## Calculated lattice parameter b, band gap and lattice parameter c of crystals of space group Cmm2

Using SIESTA at the AM05 level, I obtained the lattice parameter b, band gap and lattice parameter c for 8 crystals of space group Cmm2, as tabulated below.

| crystal | b (Å) | band gap (eV) | c (Å) |
|---|---|---|---|
| HfTiV2O8 | 6.559 | 0.00 | 5.9608 |
| HfTiV2Se8 | 8.668 | 0.00 | 7.0355 |
| SiGeSn2O8 | 6.471 | 0.88 | 6.0899 |
| Mg3HgSe2S2 | 8.328 | 1.72 | 5.8603 |
| Si2GeSnO8 | 6.305 | 1.89 | 5.8258 |
| ZrSi2GeO8 | 6.367 | 2.08 | 5.8574 |
| HfSi2GeO8 | 6.343 | 2.26 | 5.8259 |
| Mg3CdSe2S2 | 8.322 | 2.30 | 5.8624 |

As a rule, though not without exceptions, the crystals with a larger lattice parameter b are also those whose lattice parameter c is larger. An exception: Mg3HgSe2S2 has a larger lattice parameter b than SiGeSn2O8 (8.328 Å against 6.471 Å), yet its lattice parameter c of 5.8603 Å is smaller than the 6.0899 Å of SiGeSn2O8. I find the largest lattice parameter b for HfTiV2Se8 and the smallest for Si2GeSnO8, at 8.668 Å and 6.305 Å respectively. Among the crystals, 3 contain selenium. Their mean lattice parameter b is 8.439 Å, compared with 6.409 Å for the others.